# Films with (111) faces, computed density of states near the Fermi level and net spin moment per atom

Calculated values of density of states near the Fermi level and net spin moment per atom for 11 films with (111) faces follow. Method: LDA. Program: FLEUR. All structures had been relaxed with PBE prior to the calculations.

| crystal | crystal structure | film | DOS within 0.2 eV of the Fermi level (states/eV per atom) | net moment per atom (μB) |
|---|---|---|---|---|
| Fe2Ni3(111) | – | 10 Å, Fe at the surface | 1.5 | 1.335 |
| Ni3Ag2(111) | – | 10 Å, Ag at the surface | 1.3 | 0.322 |
| La2CeSn9(111) | – | 8 Å, La at the surface | 0.9 | 0.077 |
| Co(111) | – | 8 Å, Co at the surface | 0.9 | 1.655 |
| CoRu(111) | – | 8 Å, Ru at the surface | 1.7 | 0.549 |
| CeY2Sn9(111) | – | 8 Å, Y at the surface | 0.9 | 0.086 |
| CoRh(111) | – | 8 Å, Rh at the surface | 1.7 | 1.073 |
| CoNi(111) | – | 8 Å, Ni at the surface | 1.5 | 1.152 |
| Fe3Pt(111) | Cu3Au type | 6.5 Å | 1.4 | 2.195 |
| Ni(111) | fcc | 10.2 Å | 1.9 | 0.637 |
| FeNi3(111) | Cu3Au type | 6.1 Å | 1.1 | 1.218 |

Sorting by the density of states near the Fermi level gives no recognizable order in the net spin moment per atom. Of the listed crystals, 3 contain iron. Their mean net spin moment per atom is 1.583 μB, against 0.694 μB for the remainder. For Fe3Pt(111) the net spin moment per atom is 2.195 μB, the largest net spin moment per atom listed. For La2CeSn9(111) it is 0.077 μB, the smallest net spin moment per atom listed.